## Table of minimum direct gap, density, formation energy and volume per atom for crystals of two elements

The minimum direct gap, density, formation energy and volume per atom of 10 crystals of two elements are collected here. Each value is the result of a calculation with revTPSS in VASP.

```
crystal               minimum direct gap (eV)  density (g/cm³)  formation energy (eV/atom)  volume per atom (Å³)
MgF2 (fluorite)                          7.18             3.44                      -3.391                  10.0
CdF2 (fluorite)                          3.66             6.27                      -2.150                  13.3
ScN (P6_3/mmc)                           1.20             3.60                      -1.841                  13.6
CaO (rock salt)                          4.09             3.31                      -3.017                  14.1
OsP2 (Pnnm)                              1.20             9.56                      -0.495                  14.6
HfC (zinc blende)                        0.22            10.04                      -0.367                  15.8
SiGe (zinc blende)                       1.78             3.88                       0.034                  21.5
Ca2Ge (antifluorite)                     0.49             2.83                      -0.627                  29.9
CaBr2 (fluorite)                         4.13             3.63                      -2.130                  30.4
Na3P (ReO3 type)                         0.62             0.99                      -0.238                  41.9
```

Crystals with a higher formation energy tend to have a smaller minimum direct gap. SiGe and Ca2Ge go against this. Although SiGe has the higher formation energy of the two (0.034 eV/atom and -0.627 eV/atom), its minimum direct gap of 1.78 eV is larger than the 0.49 eV of Ca2Ge. Among these crystals, MgF2 has the largest minimum direct gap (7.18 eV) and HfC the smallest minimum direct gap (0.22 eV).